# Lattice parameters a of crystals of the NiAs type

The table listed the lattice parameters a of 9 crystals of the NiAs type, calculated with rSCAN in GPAW 26.7.0. Unlike the other columns, the mean atomic mass was derived from the formula rather than calculated.

```
crystal  a (Å)  mean atomic mass (u)
SnSb      4.26                   120
PdSb      4.11                   114
CdSe      4.02                    96
NbS       3.29                    62
ZrN       3.18                    53
AlAs      3.76                    51
SiGe      3.77                    50
GaN       2.97                    42
AlN       2.82                    20
```

Of the crystals listed, SnSb had the largest lattice parameter a, 4.26 Å, and AlN had the smallest lattice parameter a, 2.82 Å. Crystals with a larger lattice parameter a tended to have a higher mean atomic mass as well. Not every crystal followed this tendency. SiGe, with a lattice parameter a of 3.77 Å, had a larger lattice parameter a than NbS (3.29 Å), yet its mean atomic mass of 50 u was lower than the 62 u of NbS. A mean lattice parameter a of 2.99 Å was found for the 3 crystals that contain nitrogen, compared with 3.87 Å for the remainder.